Here we have 11 carbon-doped crystals, and the table gives their change in volume per atom, substitution energy and density of states near the Fermi level as we calculate them with PBEsol in VASP.

```
crystal,crystal structure,defect,change in volume (%),substitution energy (eV),DOS within 0.4 eV of the Fermi level (states/eV per atom)
Mg2AsH,P4/mmm,"C-doped, cell of 32 atoms",-3.2,3.569,0.120
InB2As2P,P3m1,"C-doped, cell of 24 atoms",-0.3,2.698,0.180
NiWP,P-62m,"C-doped, cell of 27 atoms",-1.8,2.610,0.555
Ni2B,I4/mcm,"C-doped, cell of 24 atoms",-0.2,2.188,0.595
HfB2,P6/mmm,"C-doped, cell of 24 atoms",-1.0,2.094,0.135
MoB2,P6/mmm,"C-doped, cell of 24 atoms",0.2,2.028,0.460
NbN,WC type,"C-doped, cell of 36 atoms",0.2,1.946,0.186
Rh6Sn5B2,P-62m,"C-doped, cell of 26 atoms",-0.1,1.645,0.323
HfNbN2,P-6m2,"C-doped, cell of 36 atoms",0.3,1.622,0.353
CrB,Cmcm,"C-doped, cell of 24 atoms",-0.6,1.438,0.688
TaWN2,Pmm2,"C-doped, cell of 32 atoms",0.2,0.340,0.357
```

Change in volume per atom and substitution energy tend to pull in opposite directions here: a larger change in volume per atom usually comes with a lower substitution energy. Compare C-doped MoB2 with C-doped CrB. With 0.2 % against -0.6 %, C-doped MoB2 has the larger change in volume per atom, yet its substitution energy of 2.028 eV comes out higher than the 1.438 eV we find for C-doped CrB. Among these crystals, 3 contain nitrogen. Their substitution energy averages 1.303 eV, compared with 2.284 eV for the others. Of all these crystals, C-doped TaWN2 shows the lowest substitution energy at 0.340 eV, while C-doped Mg2AsH reaches 3.569 eV, the highest substitution energy here. The defects are neutral, and their energies are for atoms exchanged with the pure elements.